A table of calculated minimum direct gaps for crystals that contain germanium

For 15 crystals that contain germanium, the minimum direct gaps were computed at the LDA level with GPAW with local orbitals. The values are given in the table. The geometries were taken from an earlier relaxation with PBEsol. The mean atomic mass was not a result of the calculations but followed from the chemical formula.

| crystal | structure | mean atomic mass (u) | minimum direct gap (eV) |
|---|---|---|---|
| ZrGeO4 | Cmmm | 38 | 1.07 |
| ScAuGe | half-Heusler | 105 | 0.78 |
| MgGeO3 | R-3 | 29 | 3.96 |
| MgGeS3 | R-3 | 39 | 1.03 |
| Ge2PbTe2Se | P3m1 | 114 | 0.51 |
| Si5GeN8 | R-3m | 23 | 2.29 |
| Hf2SiGeO8 | Cmm2 | 49 | 2.46 |
| SiGeN2O | Cm | 29 | 3.94 |
| SiGeO4 | Cmmm | 27 | 2.79 |
| Si2GeO6 | C222 | 25 | 4.63 |
| Ge2SnTe2Se | P3m1 | 100 | 0.36 |
| Zr2SiGeO8 | Cmm2 | 34 | 2.27 |
| SiGeSn2O8 | Cmm2 | 39 | 1.19 |
| TiGeO4 | Cmmm | 31 | 1.03 |
| HfGeO4 | Cmmm | 53 | 1.31 |

Across the table, the mean atomic mass mostly decreased where the minimum direct gap increased. One deviation concerned Hf2SiGeO8 and TiGeO4. Although Hf2SiGeO8 had the larger minimum direct gap, with 2.46 eV against 1.03 eV, its mean atomic mass (49 u) was higher than that of TiGeO4 (31 u).

Of the crystals listed, Si2GeO6 had the largest minimum direct gap (4.63 eV) and Ge2SnTe2Se the smallest (0.36 eV). Along the series TiGeO4 1.03 eV, ZrGeO4 1.07 eV, HfGeO4 1.31 eV, in which one element was replaced by the next one down its group, the minimum direct gap rose at every step.